## Crystals of space group Pm-3m: calculated static permittivity, effective hole mass and linear thermal expansion coefficient at 300 K

Listed below are the calculated static permittivity, effective hole mass and linear thermal expansion coefficient at 300 K of 8 crystals of space group Pm-3m. The calculations were done with PBEsol in Quantum ESPRESSO.

| crystal | static relative permittivity | hole mass (mₑ) | linear thermal expansion at 300 K (×10⁻⁶/K) |
|---|---|---|---|
| LiAg3Br4 | 19.92 | 0.56 | 31 |
| BaSr3S4 | 13.26 | 0.53 | 14 |
| K4HCl3 | 11.62 | 4.07 | 42 |
| Li8Te3S | 8.63 | 0.48 | 25 |
| BaSr3Cl8 | 7.91 | 1.05 | 23 |
| Rb4ICl3 | 7.40 | 1.18 | 47 |
| K4HF3 | 6.44 | 1.17 | 34 |
| Rb4BrCl3 | 5.62 | 1.49 | 39 |

Looking down the table, one sees that the effective hole mass mostly follows the linear thermal expansion coefficient at 300 K: crystals with a larger linear thermal expansion coefficient at 300 K usually have a larger effective hole mass. A comparison of LiAg3Br4 with BaSr3Cl8 runs against this tendency: LiAg3Br4 has a larger linear thermal expansion coefficient at 300 K (31 ×10⁻⁶/K against 23 ×10⁻⁶/K), and yet its effective hole mass, 0.56 mₑ, is smaller than the 1.05 mₑ of BaSr3Cl8. If the table is split into the 4 crystals that contain chlorine and the others, the mean linear thermal expansion coefficient at 300 K is 38 ×10⁻⁶/K for the first group and 26 ×10⁻⁶/K for the second. Of all entries, Rb4ICl3 shows the largest linear thermal expansion coefficient at 300 K, at 47 ×10⁻⁶/K, while BaSr3S4 shows the smallest linear thermal expansion coefficient at 300 K, at 14 ×10⁻⁶/K.